### Band gap and density of crystals of space group I-4m2 that contain sulfur

The band gap and density below were calculated for 8 crystals of space group I-4m2 that contain sulfur with PBE, using VASP 6.6.1.

\begin{tabular}{lrr}
\hline
crystal & band gap (eV) & density (g/cm³) \\
\hline
Mg5Te2SeS2 & 1.9 & 3.09 \\
Mn3SeS2 & 0.0 & 3.61 \\
Zn4SnS5 & 1.0 & 3.99 \\
Cd5TeS4 & 0.4 & 4.86 \\
In2CuAsS2 & 0.0 & 4.91 \\
GeBiSbS4 & 0.0 & 5.21 \\
SnBiSbS4 & 0.0 & 5.31 \\
Cd4TeSeS2 & 0.0 & 6.33 \\
\hline
\end{tabular}

Crystals with a larger band gap mostly have a lower density. Not all crystals follow this. Cd5TeS4 has a larger band gap than Mn3SeS2 (0.4 eV against 0.0 eV) but a higher density (4.86 g/cm³ against 3.61 g/cm³). The highest density belongs to Cd4TeSeS2 at 6.33 g/cm³, the lowest density to Mg5Te2SeS2 at 3.09 g/cm³.